Calculated ionisation energy, minimum direct gap and electron affinity for sheets that contain sulfur

This entry gives ionisation energy, minimum direct gap and electron affinity for 10 sheets that contain sulfur. The values come from rev-vdW-DF2 calculations in VASP 6.6.1.

| crystal | form | ionisation energy (eV) | minimum direct gap (eV) | electron affinity (eV) |
|---|---|---|---|---|
| Sn3Se4S2 | single layer | 6.237 | 0.780 | 5.458 |
| ZrS3 | 2 layers | 6.128 | 1.153 | 5.064 |
| TiZnAs2S8 | single layer | 6.096 | 0.370 | 5.727 |
| GePbS3 | 2 layers | 6.074 | 1.866 | 4.208 |
| Pt2SnSe4S2 | 2 layers | 5.884 | 1.141 | 4.753 |
| Cu2WS4 | 4 layers | 5.867 | 1.845 | 4.359 |
| GeSnS3 | single layer | 5.804 | 1.866 | 3.986 |
| PdPtS4 | 2 layers | 5.766 | 0.685 | 5.508 |
| Al2Ge2S5 | single layer | 5.631 | 1.098 | 5.485 |
| PdS2 | 3 layers | 5.213 | 1.022 | 4.806 |

Sorting by electron affinity does not put the ionisation energy in any clear order. Ionisation energy ranges from 5.213 eV for PdS2 to 6.237 eV for Sn3Se4S2.